The following table gives the electron affinity, surface energy and minimum direct gap of 7 films that contain phosphorus. Every value in it was calculated with LDA in CP2K.

```
crystal,crystal structure,film,electron affinity (eV),surface energy (J/m²),minimum direct gap (eV)
Al2PN(11-20),P3m1,6.9 Å,3.828,0.57,1.6
BP(110),zinc blende,12.8 Å,5.342,2.41,1.4
AlP(10-10),wurtzite,13.4 Å,4.136,0.98,1.9
AlIn2P3(010),Cc,3.5 Å,3.562,0.65,2.2
GaTlAsP(11-20),R3m,6.2 Å,4.798,0.68,0.5
BiPO4(001),Cmcm,10.8 Å,3.882,0.49,3.6
In3As2P(100),C2,18.9 Å,4.529,0.70,0.5
```

At one end of the range in surface energy stands BP(110) with 2.41 J/m², at the other BiPO4(001) with 0.49 J/m². On the whole, crystals with a higher surface energy also have a larger electron affinity, though the rule is not strict. Not every pair fits. For AlP(10-10) and GaTlAsP(11-20) the surface energy is 0.98 J/m² and 0.68 J/m², the electron affinity 4.136 eV and 4.798 eV, so AlP(10-10) has the smaller electron affinity in spite of its higher surface energy.